Reading a table of Poisson's ratio, elastic constant C44, elastic constant C12 and lattice parameter a for crystals with the Heusler structure

Here we look at 9 crystals with the Heusler structure. For each one, the Poisson's ratio, elastic constant C44, elastic constant C12 and lattice parameter a were computed with LDA, using SIESTA, and the results are collected in the table.

\begin{tabular}{lrrrr}
\hline
crystal & Poisson's ratio & C44 (GPa) & C12 (GPa) & a (Å) \\
\hline
CsNa2P & 0.41 & 1 & 12.6 & 7.40 \\
LiGa2Ir & 0.38 & 91 & 138.0 & 5.99 \\
LiGa2Rh & 0.36 & 90 & 122.0 & 5.95 \\
LiAlAu2 & 0.34 & 74 & 114.3 & 6.14 \\
Li2AgGe & 0.31 & 63 & 61.5 & 6.06 \\
Ga2CoRu & 0.31 & 107 & 164.5 & 5.81 \\
Li2CdSi & 0.31 & 63 & 55.3 & 6.17 \\
LiAlCu2 & 0.30 & 100 & 104.0 & 5.73 \\
Li2CdPb & 0.27 & 43 & 38.4 & 6.62 \\
\hline
\end{tabular}

For lattice parameter a, the table runs from 5.73 Å for LiAlCu2 up to 7.40 Å for CsNa2P. A crystal with a larger lattice parameter a will, more often than not, have a lower elastic constant C44. The trend breaks for LiGa2Ir and LiGa2Rh: LiGa2Ir has a larger lattice parameter a (5.99 Å, against 5.95 Å for LiGa2Rh), but the elastic constant C44 of LiGa2Ir is higher, at 91 GPa against 90 GPa.